**Distance to the site's neighbours, change in volume per atom and substitution energy for a set of tin-doped crystals**

For 16 tin-doped crystals, the table gives distance to the site's neighbours, change in volume per atom and substitution energy. The values come from SevenNet-0 calculations that I run in SevenNet 0.13.0.

\begin{tabular}{lrrrrr}
\hline
crystal & crystal structure & defect & mean distance to neighbours (Å) & change in volume (\%) & substitution energy (eV) \\
\hline
Al5SbAs4 & I-4 & Sn-doped, cell of 40 atoms & 2.62 & -0.07 & 0.786 \\
AlIn2Sb2As & P3m1 & Sn-doped, cell of 24 atoms & 2.89 & 2.71 & 0.337 \\
Hf3InN4 & Pm-3m & Sn-doped, cell of 32 atoms & 2.33 & 0.33 & 0.803 \\
WSiGe & I4mm & Sn-doped, cell of 27 atoms & 2.76 & 1.73 & 1.032 \\
ZrP2S6 & P4\_2/m & Sn-doped, cell of 36 atoms & 2.48 & 7.67 & 0.737 \\
LaSc2RuO6 & R3 & Sn-doped, cell of 40 atoms & 2.13 & 1.22 & -2.109 \\
AlIn3B2Sb6 & C222 & Sn-doped, cell of 24 atoms & 2.31 & 0.12 & 0.303 \\
InAlSb2 & I-42d & Sn-doped, cell of 32 atoms & 2.74 & -0.01 & 0.550 \\
CaPd2Ge2 & I4/mmm & Sn-doped, cell of 25 atoms & 2.71 & 2.55 & 0.197 \\
Al3Pt2 & P-3m1 & Sn-doped, −0.8\% biaxial strain in the (0001) plane, cell of 45 atoms & 2.92 & 1.11 & 1.199 \\
Ga2SeS2 & I4\_1md & Sn-doped, cell of 30 atoms & 2.55 & 1.56 & 0.896 \\
W & bcc & Sn-doped, cell of 54 atoms & 2.80 & 0.41 & 1.015 \\
CoSi2 & fluorite & Sn-doped, cell of 24 atoms & 2.43 & 3.18 & 1.266 \\
ScZnAlO4 & R3m & Sn-doped, cell of 28 atoms & 2.08 & 4.29 & 5.184 \\
ZnSe & wurtzite & Sn-doped, cell of 36 atoms & 2.73 & 2.33 & 1.219 \\
Zr3CN2 & P-3m1 & Sn-doped, cell of 24 atoms & 2.46 & 0.77 & 4.850 \\
\hline
\end{tabular}

Here the change in volume per atom and the substitution energy seem unrelated, at least in any way the table makes clear. The change in volume per atom is largest for Sn-doped ZrP2S6, at 7.67 %, and smallest for Sn-doped Al5SbAs4, at −0.07 %.